# Crystals of space group P6_3/mmc: densities of states near the Fermi level

Using MS2 in VASP 6.6.1, we calculated the densities of states near the Fermi level of 7 crystals of space group P6_3/mmc, and the results are listed below. For the record, PBEsol was used to relax the crystal structures before these values were calculated. Unlike the other columns, the mean atomic mass comes straight from the formula rather than from the calculations.

| crystal | mean atomic mass (u) | DOS within 0.2 eV of the Fermi level (states/eV per atom) |
|---|---|---|
| TiAs | 61 | 0.41 |
| Co | 59 | 0.53 |
| MoN | 55 | 0.35 |
| Nb2VC | 62 | 0.63 |
| HfNb2C | 94 | 0.96 |
| KPbAs | 107 | 0.59 |
| PdGe | 90 | 0.51 |

At the top end of the density of states near the Fermi level range sits HfNb2C with 0.96 states/eV per atom, and at the bottom end sits MoN with 0.35 states/eV per atom. In most cases, the crystals with a higher mean atomic mass also show a higher density of states near the Fermi level. Exceptions exist. For TiAs, the mean atomic mass is 61 u and the density of states near the Fermi level 0.41 states/eV per atom, for Co they are 59 u and 0.53 states/eV per atom, so the mean atomic mass of TiAs is higher while its density of states near the Fermi level is lower.